**Calculated formation energy, volume per atom and density for crystals that contain aluminium**

The values in the table are computed ones: the formation energy, volume per atom and density of 13 crystals that contain aluminium, from PET-MAD-S 1.6 runs in UPET.

| crystal | formation energy (eV/atom) | volume per atom (Å³) | density (g/cm³) |
|---|---|---|---|
| Al2GaInP4 (Pm) | -0.57 | 21.692 | 3.47 |
| Al2GaSb2As5 (Cm) | -0.16 | 25.685 | 4.80 |
| AlPb3 (Cu3Au type) | 0.23 | 28.751 | 9.36 |
| Al5GaSb6 (Pmm2) | -0.26 | 29.454 | 4.39 |
| Mg2AlTlBr8 (Cmmm) | -1.40 | 29.617 | 4.29 |
| Ga3AlN4 (Cm) | -0.91 | 11.137 | 5.45 |
| LuTa2AlSe8 (Cm) | -0.92 | 26.368 | 6.27 |
| Al2GaInN4 (I-42m) | -0.98 | 11.801 | 5.18 |
| Nb6AlSb (Pm-3) | -0.30 | 18.118 | 8.09 |
| Mg5Al2 (C2/m) | 0.01 | 21.098 | 1.97 |
| Al5In2BN8 (P3m1) | -0.98 | 11.114 | 4.55 |
| AlAg5 (P2/m) | 0.00 | 16.983 | 9.23 |
| Al2GaInN4 (P4/mmm) | -0.61 | 9.782 | 6.25 |

In the formation energy column the two ends are AlPb3 and Mg2AlTlBr8: AlPb3 has the highest formation energy with 0.23 eV/atom, and Mg2AlTlBr8 the lowest formation energy with -1.40 eV/atom. For this set of crystals there is no obvious connection between the density and the formation energy.